This table collects our r2SCAN results for the density of states near the Fermi level and phonon-limited resistivity at 300 K of 15 crystals of two elements. We run all calculations in the unnamed code.

```
crystal	structure	DOS within 0.2 eV of the Fermi level (states/eV per atom)	resistivity from phonons at 300 K (μΩ cm)
ScAs	rock salt	0.1	17
Nb3B2	P4/mbm	0.3	9
Au7Sn	Fm-3m	0.3	18
Au3Pd	Pmm2	0.3	3
PtSn2	fluorite	0.3	11
RuW	Cmmm	0.4	15
VGe	P2_13	0.5	31
NbNi3	P6_3/mmc	0.5	28
Ti2Ge	P-62m	0.6	36
VNi3	I4/mmm	0.6	14
Rh2W	Cmcm	0.8	22
CuRu5	P-6m2	0.8	12
Ru3W	P6_3/mmc	1.0	28
CuPt7	Fm-3m	1.2	10
NiRu	P4/nmm	1.3	11
```

No clear tendency connects density of states near the Fermi level and phonon-limited resistivity at 300 K in the table. Ti2Ge has the highest phonon-limited resistivity at 300 K in the table, 36 μΩ cm, and Au3Pd has the lowest phonon-limited resistivity at 300 K, 3 μΩ cm.